For 8 crystals that contain rhenium, the Fermi velocity, volume per atom and minimum optical phonon frequency were computed with CP2K using PBE. The values are collected in the table below.

```
crystal  structure  mean Fermi velocity (×10⁵ m/s)  volume per atom (Å³)  min. optical phonon at Γ (cm⁻¹)
TaRe2       I4/mmm                           6.348                 15.85                              123
TaRe          Cmmm                           6.725                 16.26                              137
ReGe2       I4/mmm                           5.664                 15.36                              142
Re2Si       I4/mmm                           6.333                 13.65                              158
ZnRe2       I4/mmm                           5.075                 14.56                              172
TiRe2Mo    Heusler                           4.096                 15.25                              174
AlRe2       I4/mmm                           4.728                 14.36                              203
ReO3     ReO3 type                           8.625                 13.29                              359
```

At the upper end of the volume per atom values stands TaRe with 16.26 Å³. The lower end is held by ReO3, with 13.29 Å³. Broadly speaking, volume per atom and minimum optical phonon frequency move in opposite directions: the crystals whose volume per atom is larger mostly show a lower minimum optical phonon frequency. A comparison of TiRe2Mo with Re2Si runs the other way. With 15.25 Å³ against 13.65 Å³, the volume per atom of TiRe2Mo is larger, while its minimum optical phonon frequency, 174 cm⁻¹ against 158 cm⁻¹, is higher.